Worked example: formation energy and volume per atom for crystals that contain iron

Below are 9 crystals that contain iron. Their formation energy and volume per atom were computed at the PBE+U level with VASP 6.6.1.

```json
[
  {"crystal": "CaFeCuF6 (P-31c)", "formation energy (eV/atom)": -2.84, "volume per atom (Å³)": 13.8},
  {"crystal": "Sr6FeIr2O12 (C2/m)", "formation energy (eV/atom)": -2.46, "volume per atom (Å³)": 14.2},
  {"crystal": "LiFeGeO4 (P6_222)", "formation energy (eV/atom)": -2.01, "volume per atom (Å³)": 15.8},
  {"crystal": "Sr3LuFeO6 (R-3c)", "formation energy (eV/atom)": -3.04, "volume per atom (Å³)": 14.5},
  {"crystal": "CrFe2F9 (P-3m1)", "formation energy (eV/atom)": -2.79, "volume per atom (Å³)": 14.7},
  {"crystal": "Sr2Fe3O5 (P2/m)", "formation energy (eV/atom)": -2.12, "volume per atom (Å³)": 14.5},
  {"crystal": "Cs2RbFe2F7 (I4/mmm)", "formation energy (eV/atom)": -2.82, "volume per atom (Å³)": 18.2},
  {"crystal": "FeNi2ReO6 (R3)", "formation energy (eV/atom)": -1.55, "volume per atom (Å³)": 10.6},
  {"crystal": "CsLi2FeO3 (Pmmn)", "formation energy (eV/atom)": -1.72, "volume per atom (Å³)": 19.0}
]
```

Of all the crystals, FeNi2ReO6 has the highest formation energy, with -1.55 eV/atom. At the other end stands Sr3LuFeO6, with -3.04 eV/atom. Sorting by the volume per atom does not put the formation energy in any clear order. The two quantities appear unrelated here.